Table of density, shear modulus and Debye temperature for crystals that contain zinc

I ran Stillinger-Weber calculations in LAMMPS 22 Jul 2025 for 14 crystals that contain zinc, and the table gives the density, shear modulus and Debye temperature that came out of them.

```
crystal,structure,density (g/cm³),shear modulus (GPa),elastic Debye temperature (K)
ZnHg8Te6S3,P31m,7.804,17.10,160
ZnCd2HgSe2S2,Aem2,5.915,31.60,262
Zn3Hg2Se5,Imm2,6.647,23.32,214
ZnHg3TeSe2S,Pm,7.538,20.21,182
Zn3CdS4,P-43m,4.302,35.66,347
Zn4CdSe4S,R3m,5.185,30.71,284
Zn5SeS4,Imm2,4.324,28.04,311
Zn4TeSeS2,Pm,4.824,35.67,319
Zn3Cd3Te4SeS,Pm,5.623,25.23,231
Zn2TeSe,Pm,5.469,31.62,272
ZnCd2Hg3Te6,P1,6.984,17.16,163
Zn3Cd4S7,Imm2,4.565,36.03,330
Zn4HgTeSe4,Imm2,6.025,27.38,243
ZnHg5SeS5,P2,7.338,22.22,200
```

A higher density usually goes with a lower Debye temperature here. ZnCd2HgSe2S2 and Zn3Cd3Te4SeS go against this: with 5.915 g/cm³ against 5.623 g/cm³, ZnCd2HgSe2S2 has the higher density, while its Debye temperature (262 K) is higher than that of Zn3Cd3Te4SeS (231 K).

Averaged over the 7 crystals that contain mercury, the Debye temperature is 203 K, compared with 299 K for the remaining crystals. Of all the crystals here, Zn3CdS4 has the highest Debye temperature (347 K), while ZnHg8Te6S3 has the lowest (160 K).